Change in volume per atom, substitution energy and distance to the site's neighbours for antimony-doped crystals

This section collects change in volume per atom, substitution energy and distance to the site's neighbours for 8 antimony-doped crystals. All values are my own MACE-MPA-0+D3(BJ) results from MACE 0.3.16.

```
crystal	crystal structure	defect	change in volume (%)	substitution energy (eV)	mean distance to neighbours (Å)
BaSrZrHfO6	P4/mmm	Sb-doped, cell of 40 atoms	-1.13	5.62	2.0200
MoSeS	P-6m2	Sb-doped, cell of 24 atoms	3.23	4.47	2.5518
WSe2	P6_3/mmc	Sb-doped, cell of 24 atoms	3.01	3.07	2.6945
Si3Ge3N8	Cc	Sb-doped, cell of 28 atoms	2.52	2.86	1.9776
In2SeS	R3m	Sb-doped, cell of 32 atoms	1.34	1.69	2.7736
TaAs	I4_1md	Sb-doped, cell of 36 atoms	1.13	1.61	2.6965
Ga4Te3Se	P-3m1	Sb-doped, cell of 48 atoms	0.14	0.85	2.6126
MgTiAu2Ge2	R3m	Sb-doped, cell of 24 atoms	2.07	-0.04	2.9855
```

I find the largest value of substitution energy for Sb-doped BaSrZrHfO6, 5.62 eV, and the smallest for Sb-doped MgTiAu2Ge2, -0.04 eV. I see a general tendency for the distance to the site's neighbours to decrease as the substitution energy increases. The tendency does not hold for Sb-doped MoSeS and Sb-doped Si3Ge3N8. Although Sb-doped MoSeS has the higher substitution energy, 4.47 eV compared with 2.86 eV, its distance to the site's neighbours of 2.5518 Å is larger than the 1.9776 Å of Sb-doped Si3Ge3N8. Sb-doped In2SeS and Sb-doped Ga4Te3Se likewise go against the tendency. Although Sb-doped In2SeS has the higher substitution energy of the two, at 1.69 eV versus 0.85 eV for Sb-doped Ga4Te3Se, its distance to the site's neighbours of 2.7736 Å is larger than that of Sb-doped Ga4Te3Se, which is 2.6126 Å.